The table lists the distance to the site's neighbours and change in volume per atom of 8 point defects in crystals that contain phosphorus. I calculated all values with PBEsol in GPAW 26.7.0.

| crystal | crystal structure | defect | mean distance to neighbours (Å) | change in volume (%) |
|---|---|---|---|---|
| BaNi2P4 | I4/mmm | Ca-doped, cell of 28 atoms | 3.469 | -1.4 |
| AlP | I-4m2 | Zn-doped, −2% biaxial strain in the (001) plane, cell of 32 atoms | 2.337 | -0.1 |
| Li3P | P6_3/mmc | 5.56% Ge, +2% biaxial strain in the (0001) plane | 2.705 | 0.5 |
| AlB3P4 | P-4m2 | 6.25% Se | 2.136 | 1.0 |
| Ca3P2O8 | R-3m | 25% Si | 1.639 | 1.5 |
| MoP | WC type | 25% Se, −0.8% biaxial strain in the (0001) plane | 2.489 | 1.8 |
| Pt4SbP7 | R3 | 7.14% Sn | 2.555 | 2.6 |
| Au2P3 | C2/m | 16.7% Te | 2.756 | 9.1 |

In this table, the distance to the site's neighbours and the change in volume per atom show no clear relation.